### Crystals of space group R3 that contain oxygen: density, mean nearest-neighbour distance and net spin moment per atom

Calculated data: density, mean nearest-neighbour distance and net spin moment per atom of 13 crystals of space group R3 that contain oxygen. Method: PBE. Program: VASP.

| crystal | density (g/cm³) | mean nearest-neighbour distance (Å) | net moment per atom (μB) |
|---|---|---|---|
| GdAl2GaO6 | 6.00 | 1.9566 | 0.70 |
| Na2V3MnO8 | 3.94 | 1.9765 | 0.57 |
| FeNi2PO6 | 5.46 | 1.8075 | 0.50 |
| LuFeBi2O6 | 8.72 | 2.1131 | 0.50 |
| HfTiNi2O6 | 6.74 | 1.9778 | 0.40 |
| TiCo3O6 | 5.64 | 1.9047 | 0.30 |
| MnCrO3 | 5.20 | 1.9544 | 0.20 |
| SrMnFeAsO6 | 4.97 | 1.9149 | 0.20 |
| CsNiP3O9 | 3.08 | 1.6780 | 0.14 |
| ZnCuSn2O6 | 6.48 | 2.0649 | 0.10 |
| Al2RuBiO6 | 7.07 | 1.9515 | 0.10 |
| LaRuBi2O6 | 8.09 | 2.1689 | 0.10 |
| TiRu2BiO6 | 7.68 | 2.0292 | 0.10 |

The mean nearest-neighbour distance follows the density in most cases. A higher density tends to mean a larger mean nearest-neighbour distance. An example that breaks the trend is TiCo3O6, whose density of 5.64 g/cm³ is higher than the 3.94 g/cm³ of Na2V3MnO8, but whose mean nearest-neighbour distance of 1.9047 Å is smaller than the 1.9765 Å of Na2V3MnO8. Mean nearest-neighbour distance ranges from 1.6780 Å for CsNiP3O9 to 2.1689 Å for LaRuBi2O6.